Values of electron affinity, ionisation energy and band gap in sheets that contain iodine

The table lists the electron affinity, ionisation energy and band gap of 9 sheets that contain iodine, calculated with HSE06@PBE in GPAW 26.7.0. All structures had been relaxed with PBE+D3(BJ) prior to the calculations reported here.

| crystal | form | electron affinity (eV) | ionisation energy (eV) | band gap (eV) |
|---|---|---|---|---|
| Li4I2O | single layer | 1.22 | 6.661 | 5.441 |
| NbIBrO | single layer | 4.19 | 5.827 | 1.640 |
| PbI2 | 2 layers | 3.59 | 6.675 | 3.086 |
| InAgI4 | 3 layers | 4.88 | 6.260 | 1.379 |
| NbI2O | single layer | 3.86 | 5.506 | 1.641 |
| MgPb3I8 | single layer | 3.28 | 6.624 | 3.342 |
| CdI2 | parallel, I over a deeper I | 3.63 | 6.825 | 3.197 |
| LiIO4 | single layer | 5.14 | 9.816 | 4.672 |
| SbAsI6 | 2 layers | 3.73 | 6.340 | 2.613 |

Li4I2O shows the largest band gap in the table (5.441 eV), while InAgI4 shows the smallest band gap (1.379 eV). Crystals with a higher ionisation energy generally have a larger band gap as well. PbI2 has a higher ionisation energy than MgPb3I8 (6.675 eV against 6.624 eV), yet its band gap is smaller, at 3.086 eV against 3.342 eV. Likewise, InAgI4 and NbI2O do not follow the pattern. With 6.260 eV, InAgI4 has the higher ionisation energy of the two, compared with 5.506 eV for NbI2O, yet the band gap of InAgI4 (1.379 eV) is smaller than that of NbI2O (1.641 eV).